Below are the elastic constant C44, maximum zone-centre phonon frequency without LO shift and Debye temperature of 19 crystals of space group R3m. All values were calculated with PET-OMat-S using UPET.

```
crystal      C44 (GPa)  max. phonon at Γ, no LO shift (cm⁻¹)  elastic Debye temperature (K)
HfTi4C2N3          170                                671.57                         731.20
Zr3HfC3N           167                                662.47                         626.91
TiNb4CN4           146                                653.49                         593.33
Al2GaB2N5          116                               1149.09                         840.30
ZrTiWC2            104                                592.38                         510.82
TiSi4C5             78                                875.61                         894.06
V2Ni9W              70                                276.19                         435.39
Al2Ga3SbAs4         32                                350.16                         319.61
Si3Ge3PbC           32                                558.13                         287.89
Al5Sb2P3            31                                425.28                         373.06
Si4Ge5Pb            31                                385.85                         302.23
NbCu3Se3S           27                                399.61                         247.78
CuGeAsSe            26                                268.88                         264.93
Al4CdAs4Te          25                                359.06                         305.72
NaSbSeS             19                                221.85                         251.44
CaLi4MgSi2          19                                409.30                         443.21
Be4CdTeS4           15                                611.84                         352.57
NiSnAs2             12                                252.31                         188.27
ScAlP2               7                                381.32                         311.79
```

None of the other crystals reaches the maximum zone-centre phonon frequency without LO shift of Al2GaB2N5, which is 1149.09 cm⁻¹, and none goes below that of NaSbSeS, which is 221.85 cm⁻¹. As a rough rule here, the higher the Debye temperature, the higher the maximum zone-centre phonon frequency without LO shift. The trend does not hold for V2Ni9W compared with Si3Ge3PbC. With 435.39 K against 287.89 K, V2Ni9W has the higher Debye temperature, but its maximum zone-centre phonon frequency without LO shift of 276.19 cm⁻¹ is lower than that of Si3Ge3PbC, which is 558.13 cm⁻¹. Splitting the table, we find a mean maximum zone-centre phonon frequency without LO shift of 784.15 cm⁻¹ for the 4 crystals that contain nitrogen and 424.52 cm⁻¹ for the others.